### Calculated Poisson's ratio, longitudinal speed of sound, elastic constant C44 and formation energy of crystals that contain scandium

Below are calculated Poisson's ratio, longitudinal speed of sound, elastic constant C44 and formation energy for 12 crystals that contain scandium. The values come from PET-OMAD-S+D3(BJ) calculations run in UPET 0.3.1.

```
crystal            Poisson's ratio  longitudinal speed of sound (km/s)  C44 (GPa)  formation energy (eV/atom)
ScInN2 (P3m1)               0.3621                                6.12         44                       -0.95
Sc2AlInN4 (P3m1)            0.3707                                6.71         50                       -1.26
ScGaN2 (R-3m)               0.2911                                7.91         87                       -1.24
Sc2GaIn2N5 (R3m)            0.2851                                7.03         90                       -0.89
YSc2In2N5 (R3m)             0.2509                                7.13         97                       -1.24
ScInN2 (P4/mmm)             0.2371                                7.42        124                       -1.02
Sc6GaN7 (R-3m)              0.2241                                9.15        127                       -1.95
ScInN2 (I4_1/amd)           0.2458                                7.20        134                       -1.03
YSc2N3 (I4/mmm)             0.1849                                8.82        144                       -2.10
YSc2N3 (P-3m1)              0.1881                                8.88        163                       -2.12
Sc6AlN7 (R-3m)              0.1965                               10.02        166                       -2.10
YSc6N7 (R-3m)               0.1713                                9.37        171                       -2.18
```

A higher formation energy mostly goes with a lower longitudinal speed of sound. Compare ScInN2 (P4/mmm) and Sc2AlInN4: formation energy -1.02 eV/atom and -1.26 eV/atom, longitudinal speed of sound 7.42 km/s and 6.71 km/s. Despite the higher formation energy, ScInN2 (P4/mmm) has the higher longitudinal speed of sound. Averaged over the 6 crystals that contain indium, the formation energy is -1.06 eV/atom, against -1.95 eV/atom for the rest.